### Crystals that contain boron: density of states near the Fermi level and Young's modulus

The table below lists the density of states near the Fermi level and Young's modulus of 8 crystals that contain boron, calculated with PBE in the unnamed plane-wave code.

```
crystal,DOS within 0.2 eV of the Fermi level (states/eV per atom),Young's modulus (GPa)
ScNb2VB4 (Amm2),0.472,407.4
In3BAs2P2 (R3m),0.037,71.9
MgB2 (P6/mmm),0.235,276.9
GaInBAs3 (P3m1),0.051,89.7
VMnB2O6 (R-3),0.426,155.6
VBO3 (R-3c),0.417,241.4
InBSb2 (P-4m2),0.142,67.0
AuB3O6 (C2),0.161,76.0
```

The Young's modulus is highest for ScNb2VB4, where it reaches 407.4 GPa, and lowest for InBSb2, where it comes to 67.0 GPa. On the whole, crystals with a higher density of states near the Fermi level also tend to have a higher Young's modulus, although the trend is not without exceptions. VMnB2O6 is one case that doesn't fit. Its density of states near the Fermi level of 0.426 states/eV per atom is higher than the 0.235 states/eV per atom of MgB2. Its Young's modulus of 155.6 GPa is lower than the 276.9 GPa of MgB2.